Each of the 12 single layers in the table was calculated with HSE06 in VASP 6.6.1, and the columns give the electron affinity and ionisation energy that came out. We did not relax the structures with the same method. They had been relaxed with PBE before these calculations.

\begin{tabular}{lrr}
\hline
crystal & electron affinity (eV) & ionisation energy (eV) \\
\hline
PbSe & 3.05 & 4.873 \\
WSe2 & 3.49 & 5.491 \\
InCl & 2.17 & 5.675 \\
SiAs & 3.46 & 5.860 \\
Hf3TiSe8 & 5.02 & 5.961 \\
GaInSe2 & 4.11 & 6.388 \\
MnI2 & 3.18 & 6.517 \\
La2MnTe2Se2 & 4.35 & 6.581 \\
SnPbI4 & 3.79 & 6.605 \\
PbBr2 & 4.04 & 7.677 \\
MgSnBr6 & 5.08 & 8.213 \\
FeCl3 & 5.87 & 8.733 \\
\hline
\end{tabular}

Crystals with a higher ionisation energy tend to have a larger electron affinity as well, though this is not a strict rule. The tendency does not hold for SnPbI4 and Hf3TiSe8. The ionisation energy of SnPbI4 is higher, 6.605 eV compared with 5.961 eV, but its electron affinity, 3.79 eV, is smaller than that of Hf3TiSe8, 5.02 eV. MnI2 and WSe2 do not follow the tendency either. With 6.517 eV for MnI2 and 5.491 eV for WSe2, the ionisation energy is higher for MnI2, while the electron affinity is smaller for MnI2, at 3.18 eV against 3.49 eV. Among these crystals, PbSe has the lowest ionisation energy, 4.873 eV, while FeCl3 has the highest ionisation energy, 8.733 eV. Of the crystals in the table, 5 contain selenium. Their mean ionisation energy is 5.859 eV, while the others have a mean of 7.040 eV. SiAs and Hf3TiSe8 have almost the same ionisation energy, 5.860 eV and 5.961 eV, but their electron affinity differs clearly, 3.46 eV against 5.02 eV.